I ran PBE calculations in the unnamed plane-wave code for 10 crystals of space group Pmm2, and the table gives their formation energy, density, effective hole mass and mean nearest-neighbour distance.

<table>
<tr><th>crystal</th><th>formation energy (eV/atom)</th><th>density (g/cm³)</th><th>hole mass (mₑ)</th><th>mean nearest-neighbour distance (Å)</th></tr>
<tr><td>ZnCd3Se4</td><td>-0.6414</td><td>5.3</td><td>0.2</td><td>2.5842</td></tr>
<tr><td>Zr3HfS8</td><td>-1.3377</td><td>4.7</td><td>0.4</td><td>2.5472</td></tr>
<tr><td>Al4SbAs2P</td><td>-0.4190</td><td>3.5</td><td>0.4</td><td>2.4635</td></tr>
<tr><td>Pb4Te2SeS</td><td>-0.4598</td><td>7.7</td><td>0.1</td><td>3.0863</td></tr>
<tr><td>TiSnPb2O6</td><td>-1.8202</td><td>8.1</td><td>0.6</td><td>2.0608</td></tr>
<tr><td>Si3SnO8</td><td>-2.2041</td><td>5.0</td><td>1.4</td><td>1.8113</td></tr>
<tr><td>Zr2HfGeO8</td><td>-2.8058</td><td>6.9</td><td>1.4</td><td>2.0180</td></tr>
<tr><td>ZrWO5</td><td>-2.5300</td><td>6.0</td><td>2.4</td><td>1.8881</td></tr>
<tr><td>Y2Sc3Al3N8</td><td>-1.3685</td><td>4.6</td><td>0.4</td><td>2.1627</td></tr>
<tr><td>HfSnPb2O6</td><td>-1.9249</td><td>9.3</td><td>0.7</td><td>2.1498</td></tr>
</table>

Where the mean nearest-neighbour distance is larger, the effective hole mass is mostly smaller. An exception to this is ZrWO5. Its mean nearest-neighbour distance (1.8881 Å) is larger than that of Si3SnO8 (1.8113 Å), yet its effective hole mass (2.4 mₑ) is larger than the 1.4 mₑ of Si3SnO8.